# Point defects in crystals that contain copper: density of states near the Fermi level, substitution energy and change in volume per atom

The table lists the density of states near the Fermi level, substitution energy and change in volume per atom of 9 point defects in crystals that contain copper. All values were calculated with PBEsol in Quantum ESPRESSO.

```
crystal     crystal structure                      defect  DOS within 0.4 eV of the Fermi level (states/eV per atom)  substitution energy (eV)  change in volume (%)
Hf2ZnCuSi4              P-4m2  Cd-doped, cell of 32 atoms                                                      0.176                      1.05                  1.45
KCu4S3                 P4/mmm   P-doped, cell of 32 atoms                                                      0.397                     -0.04                  0.47
SrCu2As2               I4/mmm  Li-doped, cell of 25 atoms                                                      0.346                     -0.90                  0.32
Cr2CuSe4               spinel  Al-doped, cell of 28 atoms                                                      0.254                     -1.01                  2.19
AlCu                     R-3m  Zn-doped, cell of 32 atoms                                                      0.313                      0.16                 -0.30
BaLaCuBO5                P4bm  In-doped, cell of 36 atoms                                                      0.045                     -1.11                  2.85
CuPt                     R-3m  Pd-doped, cell of 32 atoms                                                      0.505                      0.12                 -0.06
CuAu3                  P4/mmm  Cd-doped, cell of 32 atoms                                                      0.291                     -0.02                  1.69
Ti3CoCuRu                P4mm  Sc-doped, cell of 24 atoms                                                      0.904                      0.17                  1.08
```

Crystals with a larger change in volume per atom mostly have a lower density of states near the Fermi level. This is a tendency, not a strict rule. An exception appears with Sc-doped Ti3CoCuRu and Zn-doped AlCu. Of the two, Sc-doped Ti3CoCuRu has the larger change in volume per atom: 1.08 % versus -0.30 %. Its density of states near the Fermi level, however, is higher: 0.904 states/eV per atom versus 0.313 states/eV per atom. Two conventions apply. The defects are neutral. Their energies refer to exchange of atoms with the pure elements.